Below are 11 films that contain tantalum with their electron affinity and ionisation energy. All values were calculated with PBE using GPAW. For the structures, we relied on a prior relaxation with PBEsol.

| crystal | crystal structure | film | electron affinity (eV) | ionisation energy (eV) |
|---|---|---|---|---|
| TaAs(11-20) | WC type | 6.8 Å | 4.39 | 4.530 |
| TaPtSi2(100) | Pmn2_1 | 7.0 Å | 4.53 | 4.564 |
| Ta3N5(001) | – | 10 Å, Ta at the surface | 3.47 | 4.685 |
| Ta3In3Te4O8(001) | – | 8 Å, Te at the surface | 4.53 | 4.715 |
| Ta3P3S2O13(100) | – | 10 Å, S at the surface | 4.76 | 6.071 |
| Ta2O5(100) | Pmmn | 7.7 Å | 4.03 | 6.421 |
| TaInO4(001) | – | 8 Å, O at the surface | 3.92 | 6.568 |
| LaTaSi2O8(100) | I-4m2 | 3.4 Å | 4.81 | 6.667 |
| LiTaO3(11-20) | R3c | 7.7 Å | 3.86 | 6.977 |
| TaAlO4(010) | Pbcn | 16.9 Å | 3.92 | 7.039 |
| TaPO5(100) | – | 10 Å, O at the surface | 4.98 | 7.306 |

The highest ionisation energy in the table belongs to TaPO5(100), at 7.306 eV, and the lowest ionisation energy belongs to TaAs(11-20), at 4.530 eV. Knowing the ionisation energy of a crystal here doesn't tell you much about its electron affinity. TaInO4(001) and LaTaSi2O8(100) nearly match in ionisation energy (6.568 eV and 6.667 eV), while their values of electron affinity, 3.92 eV and 4.81 eV, are clearly apart. On average, the ionisation energy is 6.470 eV for the 8 crystals that contain oxygen and 4.593 eV for the rest.